Table of formation energy, volume per atom and density: crystals that contain zinc

Using VASP and PBEsol, the formation energy, volume per atom and density were calculated for 19 crystals that contain zinc. The results are tabulated below. Of the quantities listed, the mean atomic mass is the one determined by the formula and not by the calculations.

| crystal | formation energy (eV/atom) | volume per atom (Å³) | density (g/cm³) | mean atomic mass (u) |
|---|---|---|---|---|
| MgZnTe2 (P6_3mc) | -0.5862 | 30.6 | 4.7 | 86.22 |
| KZnBi (P4/nmm) | -0.2474 | 29.9 | 5.8 | 104.49 |
| ZnCdHg10Te12 (P1) | -0.1303 | 29.6 | 8.7 | 154.79 |
| Zn2Hg4Te3SeS2 (Pm) | -0.2538 | 28.1 | 7.2 | 121.58 |
| CaZnTe2 (R-3m) | -0.8105 | 27.0 | 5.5 | 90.16 |
| MgZnHg2Se4 (Pmm2) | -0.5513 | 26.5 | 6.3 | 100.84 |
| CaZn2Sb2 (P-3m1) | -0.4324 | 24.9 | 5.5 | 82.87 |
| Sr3Zn6Sb3AsP2 (P31m) | -0.5350 | 23.5 | 5.5 | 77.15 |
| LaZnGa (P-6m2) | -0.5168 | 22.3 | 6.8 | 91.34 |
| NaZn4As3 (P4/mmm) | -0.1796 | 20.2 | 5.2 | 63.66 |
| ZnBe3SeS3 (R3m) | -0.8973 | 16.1 | 3.4 | 33.45 |
| Sr3ZnO4 (Cmmm) | -2.3299 | 15.4 | 5.3 | 49.03 |
| CaZnCdO3 (P3m1) | -1.7375 | 15.1 | 4.9 | 44.31 |
| ZnPtSeO (R3m) | -0.4454 | 14.8 | 9.9 | 88.86 |
| Zn5Cd2Ni5 (P-3m1) | -0.0069 | 13.9 | 8.4 | 70.43 |
| MgZnCd2O4 (Pm) | -1.5472 | 13.8 | 5.7 | 47.31 |
| Zn3Ni (P4/mmm) | -0.1304 | 12.8 | 8.3 | 63.71 |
| Mg4ZnCdO6 (Cm) | -2.2232 | 12.5 | 4.1 | 30.92 |
| ZnSnB4 (Pmmm) | 0.4774 | 10.5 | 6.0 | 37.89 |

Of all entries, ZnSnB4 shows the highest formation energy (0.4774 eV/atom). At the other end stands Sr3ZnO4, with -2.3299 eV/atom. Crystals with a higher formation energy tend to have a higher density as well, although the trend is not without exceptions. A case that does not fit is the comparison of NaZn4As3 (formation energy -0.1796 eV/atom, density 5.2 g/cm³) with MgZnHg2Se4 (formation energy -0.5513 eV/atom, density 6.3 g/cm³), where the higher formation energy is accompanied by a lower density. A further exception is ZnSnB4 compared with ZnPtSeO: the formation energy of ZnSnB4 is higher (0.4774 eV/atom against -0.4454 eV/atom), yet its density is lower (6.0 g/cm³ against 9.9 g/cm³). Averaged over the 5 crystals that contain oxygen, the formation energy is -1.6566 eV/atom. The remaining crystals average -0.3429 eV/atom. These results do not indicate whether every crystal listed can be made. Some of them exist only on paper.